### Table of volume per atom and density for elemental crystals

Calculated with PBEsol in VASP 6.6.1, the volume per atom and density of 13 elemental crystals are collected in the table below.

```
crystal  structure  volume per atom (Å³)  density (g/cm³)
K           P4/mmm                 81.01              0.8
K             C2/m                 73.49              0.9
Rb            R-3m                 88.37              1.6
Cs        P6_3/mmc                108.04              2.0
Si           P-3m1                 20.03              2.3
Ba            R-3m                 60.13              3.8
Ga           I-43d                 17.72              6.5
In            R-3m                 26.61              7.2
Tc         diamond                 20.52              7.8
Yb           Pm-3m                 33.88              8.5
Ni             hcp                 10.36              9.4
Mo        I4_1/amd                 16.37              9.7
Ta             fcc                 18.25             16.5
```

In most cases, the crystals whose volume per atom is larger have a lower density. Against the tendency, Yb has a larger volume per atom than Si (33.88 Å³ against 20.03 Å³) and still a density that is higher, 8.5 g/cm³ against 2.3 g/cm³.

Although Yb has the larger volume per atom, it is the denser of the two because its atoms are heavier on average, 173.05 u against 28.09 u for Si. Since density is the mean atomic mass divided by the volume per atom, this accounts for the difference. The comparison of Cs with K (P4/mmm) gives one more exception. Here Cs shows the larger volume per atom, 108.04 Å³ against 81.01 Å³, whereas its density of 2.0 g/cm³ is higher than the value of 0.8 g/cm³ for K (P4/mmm). Density is the mean atomic mass divided by the volume per atom. For Cs, the mean atomic mass of 132.91 u against 39.10 u for K (P4/mmm) more than makes up for its larger volume per atom, which is why Cs is the denser crystal. The largest volume per atom in the table belongs to Cs (108.04 Å³), the smallest to Ni (10.36 Å³).